### Table of ionisation energy, band gap and electron affinity, films that contain oxygen

For 8 films that contain oxygen, the ionisation energy, band gap and electron affinity were calculated in CP2K with PBE+D3. The results are tabulated here. The crystal structures were relaxed beforehand with PBEsol.

```
crystal          crystal structure                    film  ionisation energy (eV)  band gap (eV)  electron affinity (eV)
LiAlO2(001)               P4_12_12                   6.3 Å                   6.457            3.9                   2.564
AlGaO3(100)                   C2/m                  11.7 Å                   6.859            3.1                   3.710
SiGeO4(010)                   Cmmm                   9.2 Å                   7.485            2.0                   5.454
MgZnO2(11-20)                 P3m1                   8.2 Å                   5.731            2.2                   3.554
CdO(11-20)                wurtzite                   7.3 Å                   5.927            0.8                   5.163
GeO2(100)                   rutile                   8.9 Å                   8.406            2.1                   6.263
Al2O3(0001)                   R-3c                   4.3 Å                   5.649            3.5                   2.130
Si6As2N4O3(010)                  –  8 Å, As at the surface                   4.814            0.8                   4.036
```

Where the band gap is larger, the electron affinity is usually smaller. GeO2(100) runs against this: its band gap is larger than that of Si6As2N4O3(010) (2.1 eV against 0.8 eV), yet its electron affinity is larger (6.263 eV against 4.036 eV). The 3 crystals that contain aluminium have a mean band gap of 3.5 eV, the others one of 1.6 eV.